# Fermi velocity and density of states near the Fermi level of crystals with the Heusler structure

For 12 crystals with the Heusler structure, the Fermi velocity and density of states near the Fermi level were calculated with SCAN in VASP and collected in the table below. The crystal structures had been relaxed with r2SCAN before these calculations. No calculation was needed for the mean atomic mass, which followed from the formula.

```json
[
  {"crystal": "TaCuRu2", "mean atomic mass (u)": 112, "mean Fermi velocity (×10⁵ m/s)": 2.9, "DOS within 0.2 eV of the Fermi level (states/eV per atom)": 1.30},
  {"crystal": "TiTaRu2", "mean atomic mass (u)": 108, "mean Fermi velocity (×10⁵ m/s)": 3.2, "DOS within 0.2 eV of the Fermi level (states/eV per atom)": 0.94},
  {"crystal": "FeCo2Pb", "mean atomic mass (u)": 95, "mean Fermi velocity (×10⁵ m/s)": 8.9, "DOS within 0.2 eV of the Fermi level (states/eV per atom)": 0.18},
  {"crystal": "Co2ReGe", "mean atomic mass (u)": 94, "mean Fermi velocity (×10⁵ m/s)": 4.4, "DOS within 0.2 eV of the Fermi level (states/eV per atom)": 0.44},
  {"crystal": "LiInAg2", "mean atomic mass (u)": 84, "mean Fermi velocity (×10⁵ m/s)": 13.0, "DOS within 0.2 eV of the Fermi level (states/eV per atom)": 0.27},
  {"crystal": "InFeCo2", "mean atomic mass (u)": 72, "mean Fermi velocity (×10⁵ m/s)": 3.4, "DOS within 0.2 eV of the Fermi level (states/eV per atom)": 0.76},
  {"crystal": "Al2RhRu", "mean atomic mass (u)": 64, "mean Fermi velocity (×10⁵ m/s)": 9.0, "DOS within 0.2 eV of the Fermi level (states/eV per atom)": 0.26},
  {"crystal": "MnCo2Ge", "mean atomic mass (u)": 61, "mean Fermi velocity (×10⁵ m/s)": 5.1, "DOS within 0.2 eV of the Fermi level (states/eV per atom)": 0.33},
  {"crystal": "GaFeCo2", "mean atomic mass (u)": 61, "mean Fermi velocity (×10⁵ m/s)": 5.1, "DOS within 0.2 eV of the Fermi level (states/eV per atom)": 0.37},
  {"crystal": "CrCo2Ge", "mean atomic mass (u)": 61, "mean Fermi velocity (×10⁵ m/s)": 3.0, "DOS within 0.2 eV of the Fermi level (states/eV per atom)": 0.45},
  {"crystal": "ZnFeCo2", "mean atomic mass (u)": 60, "mean Fermi velocity (×10⁵ m/s)": 2.9, "DOS within 0.2 eV of the Fermi level (states/eV per atom)": 0.93},
  {"crystal": "Al2CoAg", "mean atomic mass (u)": 55, "mean Fermi velocity (×10⁵ m/s)": 5.2, "DOS within 0.2 eV of the Fermi level (states/eV per atom)": 0.57}
]
```

Of all entries, TaCuRu2 had the highest density of states near the Fermi level, at 1.30 states/eV per atom, and FeCo2Pb the lowest, at 0.18 states/eV per atom. A higher density of states near the Fermi level tended to go with a lower Fermi velocity in this table. LiInAg2 and FeCo2Pb did not fit this. The density of states near the Fermi level of LiInAg2 was higher (0.27 states/eV per atom against 0.18 states/eV per atom), but its Fermi velocity, 13.0 ×10⁵ m/s, was higher than the 8.9 ×10⁵ m/s of FeCo2Pb. Of the crystals in the table, 3 contain ruthenium. Their mean density of states near the Fermi level was 0.83 states/eV per atom, against 0.48 states/eV per atom for the others.